Listed here are 8 crystals that contain copper and their maximum atomic spin moment and density, each value calculated by VASP 6.6.1 with PBEsol.

| crystal | max. spin moment of an atom (μB) | density (g/cm³) |
|---|---|---|
| CoNi4Cu5 (P-6m2) | 1.60 | 9.4 |
| Al2Co2CuRh (P-4m2) | 1.65 | 6.3 |
| Cr2CuS4 (I4_1/amd) | 2.63 | 4.3 |
| La4FeCuO8 (Cmmm) | 2.67 | 6.8 |
| Mn4Al8Co2CuAu (Fmmm) | 2.18 | 6.6 |
| Ta2FeCuO7 (C2) | 3.83 | 7.0 |
| Nb3Al4Co3Cu2 (C222) | 1.16 | 6.9 |
| Ti2MnAl2FeCu2 (P-4m2) | 0.31 | 6.4 |

Of all entries, Ta2FeCuO7 has the largest maximum atomic spin moment, 3.83 μB, and Ti2MnAl2FeCu2 the smallest maximum atomic spin moment, 0.31 μB. In this set, density does not follow maximum atomic spin moment in any clear way. Maximum atomic spin moment averages 1.32 μB over the 4 crystals that contain aluminium and 2.68 μB over the remaining ones.